# Results for crystals of space group P-6m2: lattice parameters a

We calculate the lattice parameters a of 6 crystals of space group P-6m2 with PBEsol, using the unnamed code, and collect the values in the table below. The calculations do not produce the mean atomic mass. It comes directly from the chemical formula.

| crystal | a (Å) | mean atomic mass (u) |
|---|---|---|
| TaP | 3.28 | 106.0 |
| GaSe | 3.75 | 74.3 |
| NbN | 2.94 | 53.5 |
| WN | 2.84 | 98.9 |
| MoP | 3.21 | 63.5 |
| WC | 2.90 | 97.9 |

GaSe has the largest lattice parameter a in the table, at 3.75 Å, and WN the smallest, at 2.84 Å. In this table, the mean atomic mass and the lattice parameter a show no clear relation.